Calculated mean nearest-neighbour distance and Young's modulus for 10 crystals of space group C2 are tabulated here. Method: EAM, program: LAMMPS 22 Jul 2025.

\begin{tabular}{lrr}
\hline
crystal & mean nearest-neighbour distance (Å) & Young's modulus (GPa) \\
\hline
CoNiCu & 2.503 & 186 \\
Co3NiCu4 & 2.504 & 169 \\
CoCu & 2.511 & 161 \\
FeNi2Pd2Pt & 2.611 & 150 \\
CoNi3Pd2 & 2.585 & 131 \\
Co4Ag & 2.507 & 128 \\
AgAu2Pt3 & 2.787 & 123 \\
Ag3Au2Pt & 2.817 & 104 \\
Pd3Pt5Mo4 & 2.759 & 94 \\
Pd5Pt3Mo4 & 2.772 & 85 \\
\hline
\end{tabular}

The Young's modulus tends to fall as the mean nearest-neighbour distance rises, with some exceptions. The comparison between FeNi2Pd2Pt and Co4Ag breaks the pattern. The mean nearest-neighbour distance is 2.611 Å for FeNi2Pd2Pt and 2.507 Å for Co4Ag, but the Young's modulus of FeNi2Pd2Pt, 150 GPa, is higher than the 128 GPa found for Co4Ag. A further exception: AgAu2Pt3 has the larger mean nearest-neighbour distance (2.787 Å against 2.759 Å), yet its Young's modulus is higher than that of Pd3Pt5Mo4 (123 GPa against 94 GPa). Of all entries, CoNiCu has the highest Young's modulus at 186 GPa, while Pd5Pt3Mo4 has the lowest at 85 GPa.